# Ionisation energy, electron affinity and minimum direct gap in a set of films with (11-20) faces

The table below gives the ionisation energy, electron affinity and minimum direct gap of 10 films with (11-20) faces, calculated with HSEsol in the unnamed code. All geometries had been relaxed with PBEsol prior to the calculations reported here.

```
crystal            crystal structure                   film  ionisation energy (eV)  electron affinity (eV)  minimum direct gap (eV)
InAlN2(11-20)                   R-3m                  6.2 Å                     5.0                   4.662                     0.36
Ga4Sb2AsN(11-20)                   –  8 Å, N at the surface                     4.9                   4.293                     0.65
Al3InSb3As(11-20)                R3m                 17.3 Å                     5.1                   4.159                     0.90
Pb5TeSeS3(11-20)                 R3m                  6.4 Å                     4.8                   3.852                     1.17
AlInSbAs(11-20)                 P3m1                 10.8 Å                     5.4                   3.867                     1.52
In2TlP3(11-20)                  P3m1                  4.2 Å                     5.7                   3.517                     2.27
GaAlP2(11-20)                    R3m                 11.6 Å                     6.0                   4.269                     2.33
Al4SbAsP2(11-20)                 R3m                  4.0 Å                     6.1                   3.580                     2.60
GaAlN2(11-20)                    R3m                  4.7 Å                     6.1                   3.584                     2.61
Mg2Zn3S5(11-20)                  R3m                  7.7 Å                     6.9                   3.028                     3.90
```

On the whole, the minimum direct gap and the ionisation energy rise together: a larger minimum direct gap mostly goes with a higher ionisation energy. For Pb5TeSeS3(11-20) and InAlN2(11-20), the relation is reversed. The minimum direct gap of Pb5TeSeS3(11-20) is larger (1.17 eV against 0.36 eV), but its ionisation energy is lower (4.8 eV against 5.0 eV).